The change in volume per atom and distance to the site's neighbours in this table were calculated for 15 point defects in crystals that contain lithium with r2SCAN. The calculations were run in VASP 6.6.1.

| crystal | crystal structure | defect | change in volume (%) | mean distance to neighbours (Å) |
|---|---|---|---|---|
| LiAl2Pd | Heusler | 25% Ni | −2.731 | 2.529 |
| LiYGa4 | P-6m2 | 25% Hf | −1.811 | 3.093 |
| Li2Sn5 | P4/mbm | 10% Bi | 2.054 | 3.149 |
| LiInTe2 | I-42d | Sn-doped, cell of 32 atoms | 0.885 | 2.930 |
| Li3TaO4 | I-43m | Zn-doped, cell of 32 atoms | 0.996 | 2.137 |
| Li3AlGa2O6 | C2/m | Pb-doped, cell of 48 atoms | 8.485 | 2.402 |
| LiSb | P4/mmm | Ga-doped, cell of 32 atoms | 1.327 | 3.155 |
| Li8AlGa3Rh4 | P-43m | Cd-doped, cell of 32 atoms | 2.032 | 2.682 |
| Li2Cu2TeSe | P4mm | As-doped, cell of 24 atoms | −2.783 | 2.613 |
| Li2Se3C | P6_3/mcm | 16.7% B | 0.710 | 1.952 |
| Li2CuP | P6_3/mmc | Cd-doped, cell of 32 atoms | 1.649 | 2.736 |
| LiO | P6_3/mmc | K-doped, cell of 32 atoms | 11.479 | 2.297 |
| Ac4LiHgGe2 | R-3m | 25% Ba | 1.769 | 3.445 |
| LiInS2 | I-42d | 25% Sb | 9.799 | 2.811 |
| LiBC | P6_3/mmc | Ge-doped, cell of 54 atoms | 3.506 | 1.806 |

Among these crystals, Ac4LiHgGe2 with 25% Ba has the largest distance to the site's neighbours, at 3.445 Å, and Ge-doped LiBC the smallest, at 1.806 Å. In this table, the distance to the site's neighbours and the change in volume per atom show no clear relation to each other. For the 3 crystals in the table that contain oxygen, the mean distance to the site's neighbours comes to 2.279 Å. The remaining crystals have a mean of 2.742 Å.